Values of minimum direct gaps for crystals that contain cadmium

We calculated the minimum direct gaps of 7 crystals that contain cadmium with r2SCAN, using GPAW, and collected the results in this table. The structures used here come from an earlier relaxation with LDA. The mean atomic mass is taken from the formula rather than from the calculations.

| crystal | structure | mean atomic mass (u) | minimum direct gap (eV) |
|---|---|---|---|
| SrCdO2 | R-3m | 58.01 | 3.0 |
| AlCdS2Cl | P2/m | 47.79 | 2.3 |
| InCdS2Cl | P2/m | 65.36 | 1.4 |
| ScCdS2Cl | P2/m | 51.39 | 1.3 |
| CdSe | zinc blende | 95.69 | 1.1 |
| Cd2TeSe | P3m1 | 107.85 | 0.8 |
| HgCdTe2 | P3m1 | 142.05 | 0.4 |

At 3.0 eV, the minimum direct gap of SrCdO2 is the largest minimum direct gap here. The smallest minimum direct gap is that of HgCdTe2, at 0.4 eV. On the whole, a larger minimum direct gap goes along with a lower mean atomic mass in this table. Compare SrCdO2 with AlCdS2Cl. Although the minimum direct gap of SrCdO2 is larger (3.0 eV against 2.3 eV), its mean atomic mass is higher, at 58.01 u against 47.79 u.